## Table of formation energy, mean nearest-neighbour distance and band gap for crystals that contain scandium

For 9 crystals that contain scandium, the table gives the formation energy, mean nearest-neighbour distance and band gap as calculated with LDA in CP2K 2026.2.

```
crystal	structure	formation energy (eV/atom)	mean nearest-neighbour distance (Å)	band gap (eV)
ScAlO3	R-3	-3.61	1.9031	4.48
Sc2GaInO6	P-6m2	-2.84	2.0167	2.40
YSc3AlN5	R3m	-2.11	2.1978	0.00
Y2ScAl2N5	C2/m	-1.80	2.0747	0.65
Sc3GaN4	P-6m2	-1.78	2.0785	1.25
YScAl2N4	Cm	-1.75	2.0525	0.79
Sc3InSe3S3	R3m	-1.57	2.5595	0.98
YScInN3	Pmmm	-1.48	2.2782	0.66
ScAl6Ga3In2P12	P1	-0.51	2.3622	1.45
```

On the whole, the mean nearest-neighbour distance is larger where the formation energy is higher. Against this tendency, YScAl2N4 has a higher formation energy than YSc3AlN5 (-1.75 eV/atom against -2.11 eV/atom) and still a smaller mean nearest-neighbour distance (2.0525 Å against 2.1978 Å). Looking at the formation energy column, the highest value belongs to ScAl6Ga3In2P12 (-0.51 eV/atom) and the lowest to ScAlO3 (-3.61 eV/atom). Compared with measurement, band gaps from LDA are usually too small.